# Summary of calculated Young's modulus and bulk modulus in crystals of space group Pm

For 9 crystals of space group Pm, the table gives the Young's modulus and bulk modulus. These are calculated values, obtained with SevenNet-l3i5 in SevenNet 0.13.0. Unlike the other columns, the mean atomic mass is taken from the formula rather than calculated.

\begin{tabular}{lrrr}
\hline
crystal & mean atomic mass (u) & Young's modulus (GPa) & bulk modulus (GPa) \\
\hline
Ge5SnN8 & 42 & 159.66 & 140.8 \\
Si5GeSn2 & 56 & 81.39 & 70.5 \\
MgZnPI & 62 & 32.52 & 29.1 \\
Ni3PtSi2Ge2 & 72 & 117.97 & 147.3 \\
ZrVW2Si4 & 78 & 156.59 & 193.8 \\
Pd3IrSi4 & 78 & 104.56 & 156.5 \\
Ni3PtSi2Sn2 & 83 & 88.26 & 132.1 \\
CoPtIr2Si4 & 94 & 111.87 & 168.6 \\
Ni3PtSi2Pb2 & 105 & 70.52 & 84.7 \\
\hline
\end{tabular}

Of all the crystals listed, Ge5SnN8 has the highest Young's modulus (159.66 GPa) and MgZnPI the lowest (32.52 GPa). There is a tendency for the Young's modulus and the bulk modulus to rise together, so a higher Young's modulus usually comes with a higher bulk modulus. The trend does not hold for Ge5SnN8 and CoPtIr2Si4. With 159.66 GPa against 111.87 GPa, Ge5SnN8 has the higher Young's modulus, and still its bulk modulus, at 140.8 GPa, is lower than that of CoPtIr2Si4, at 168.6 GPa. Along Ni3PtSi2Ge2 117.97 GPa, Ni3PtSi2Sn2 88.26 GPa, Ni3PtSi2Pb2 70.52 GPa, where one element moves down its group and the rest stays the same, the Young's modulus goes down at every step.